The following table gives calculated values of Poisson's ratio and lattice parameter a for 9 crystals of space group P3m1. All values were obtained with PBEsol in the unnamed code.

| crystal | Poisson's ratio | a (Å) |
|---|---|---|
| NbMo3CN3 | 0.22 | 2.872 |
| ZrMo3CN3 | 0.23 | 2.902 |
| NbSi3C4 | 0.29 | 3.126 |
| Mg2ZnCdO4 | 0.38 | 3.327 |
| GaIn5P6 | 0.29 | 4.095 |
| TaNb3CN3 | 0.39 | 3.177 |
| TaSi3C4 | 0.27 | 3.131 |
| MoSi3C4 | 0.24 | 3.086 |
| TiMo3CN3 | 0.22 | 2.847 |

With a lattice parameter a of 3.177 Å, TaNb3CN3 closely matches TaSi3C4 (3.131 Å), but the Poisson's ratio of TaNb3CN3, 0.39, is clearly distinct from the 0.27 of TaSi3C4. Crystals with a larger lattice parameter a tend, on the whole, to have a higher Poisson's ratio as well. GaIn5P6 departs from this tendency. Its lattice parameter a is larger than that of TaNb3CN3 (4.095 Å against 3.177 Å), yet its Poisson's ratio is lower (0.29 against 0.39). Separating out the 4 crystals that contain molybdenum gives a mean Poisson's ratio of 0.23 for this group and 0.32 for the others.